### Calculated band gap on the k-point mesh, formation energy, net spin moment per atom and volume per atom of crystals that contain manganese

For 10 crystals that contain manganese we ran PBE+U calculations in VASP. The table shows the resulting band gap on the k-point mesh, formation energy, net spin moment per atom and volume per atom. A gap below 0.1 eV counts as zero.

| crystal | gap on the k-point mesh (eV) | formation energy (eV/atom) | net moment per atom (μB) | volume per atom (Å³) |
|---|---|---|---|---|
| CaMn6O8 (Fm-3m) | 0.0 | -1.99 | 1.736 | 15.1 |
| Mn3TlO4 (Fm-3m) | 0.0 | -1.53 | 1.523 | 14.2 |
| SrMn4Cr3O12 (Im-3) | 0.0 | -2.11 | 1.200 | 10.7 |
| Mn2PbO4 (Ama2) | 0.0 | -1.66 | 1.143 | 16.4 |
| LaMnO3 (Pnma) | 0.0 | -3.02 | 0.800 | 12.8 |
| Ti2Mn2ZnO8 (Cmce) | 0.6 | -2.58 | 0.615 | 11.8 |
| Li3Mn2Ni2O8 (P-1) | 0.0 | -1.82 | 0.600 | 9.5 |
| Na12Li2Mn2O9 (P-3) | 1.0 | -1.61 | 0.400 | 14.1 |
| Sr4Mn2O7 (Cmce) | 2.2 | -2.75 | 0.000 | 14.7 |
| Ba2Sr2Mn2O7 (P2_1/c) | 2.2 | -2.71 | 0.000 | 15.8 |

The mean net spin moment per atom is 0.400 μB for the 3 crystals that contain strontium and 0.974 μB for all others. On the whole, a larger band gap on the k-point mesh goes with a smaller net spin moment per atom in this table. Expect some exceptions. Not every pair follows this. For Ti2Mn2ZnO8 the band gap on the k-point mesh is 0.6 eV and the net spin moment per atom is 0.615 μB. For Li3Mn2Ni2O8 they are 0.0 eV and 0.600 μB. So the larger band gap on the k-point mesh here comes with the larger net spin moment per atom.